This table holds calculated values of the mean nearest-neighbour distance and shear modulus for 8 crystals of space group P2/m. The calculations were done in GPAW 26.7.0 at the PBE level.

```
crystal    mean nearest-neighbour distance (Å)  shear modulus (GPa)
Si2GeSnO8                               1.8443               138.89
RuOsAs4                                 2.4651               112.70
AlNiCu2                                 2.5195                48.35
ZrW2Mo                                  2.7631                78.51
K6BrCl5                                 3.1827                 9.12
Cs5RbCl6                                3.5728                 7.89
Cs5RbBr6                                3.7452                 6.64
Cs5RbI6                                 3.9899                 5.47
```

The shear modulus ranges from 5.47 GPa for Cs5RbI6 up to 138.89 GPa for Si2GeSnO8. There is a general tendency for the mean nearest-neighbour distance to be smaller in crystals whose shear modulus is higher. Not every pair follows this. Although ZrW2Mo has a higher shear modulus than AlNiCu2 (78.51 GPa against 48.35 GPa), its mean nearest-neighbour distance is larger (2.7631 Å against 2.5195 Å).